Results for films with (110) faces that contain strontium: mean nearest-neighbour distance and work function

Below are the mean nearest-neighbour distance and work function of 7 films with (110) faces that contain strontium. All values were calculated at the PBEsol level with VASP.

| crystal | crystal structure | film | mean nearest-neighbour distance (Å) | work function (eV) |
|---|---|---|---|---|
| BaSrCd2(110) | – | 11 Å, Ba at the surface | 3.39 | 2.52 |
| Sr2Si(110) | Pnma | 6.4 Å | 3.00 | 2.53 |
| Sr(110) | bcc | 16.5 Å | 3.98 | 2.55 |
| SrCd(110) | CsCl type | 14.0 Å | 3.37 | 2.90 |
| SrPd2BiP(110) | I4mm | 6.6 Å | 2.56 | 3.63 |
| Sr3CaMg2P3Br3(110) | – | 9 Å, Mg at the surface | 2.92 | 3.82 |
| Sr3CaCd2P3Br3(110) | – | 9 Å, Cd at the surface | 2.93 | 3.97 |

Of the crystals listed, Sr3CaCd2P3Br3(110) has the largest work function, at 3.97 eV, while BaSrCd2(110) has the smallest, at 2.52 eV. The work function and the mean nearest-neighbour distance broadly move in opposite directions. Crystals with a larger work function mostly have a smaller mean nearest-neighbour distance.

This does not hold for Sr3CaCd2P3Br3(110) and SrPd2BiP(110). Although the work function of Sr3CaCd2P3Br3(110) is larger (3.97 eV compared with 3.63 eV), its mean nearest-neighbour distance is larger (2.93 Å compared with 2.56 Å). Sr2Si(110) and Sr(110) have nearly the same work function (2.53 eV and 2.55 eV), but clearly different mean nearest-neighbour distances (3.00 Å and 3.98 Å).